Crystals that contain antimony: formation energy and effective hole mass

Logged here are 12 crystals that contain antimony with their formation energy and effective hole mass, computed at the r2SCAN level using VASP.

```
crystal            formation energy (eV/atom)  hole mass (mₑ)
CaMg2SbN (P4/mmm)                       -0.92           0.135
Al12Sb2AsP9 (Cm)                        -0.61           0.319
Al6SbAs3P2 (Cm)                         -0.57           0.355
Cs3Sb (Fm-3m)                           -0.52           0.811
CsLi2Sb (Heusler)                       -0.45           0.260
Al2GaInSbAs3 (P1)                       -0.43           0.166
Ga4SbAsP2 (Pm)                          -0.37           0.192
Al4Sb3As (R3m)                          -0.32           0.217
AlGa3Sb2P2 (Cm)                         -0.32           0.178
Mg2Ge2SbAs3 (C2)                        -0.29           0.167
CuAg3Sb4S8 (Pm)                         -0.27           1.469
B2SbAs (Cm)                              0.18           0.278
```

No obvious pattern links the effective hole mass of these crystals to their formation energy. The highest formation energy in the table belongs to B2SbAs (0.18 eV/atom), and the lowest to CaMg2SbN (-0.92 eV/atom).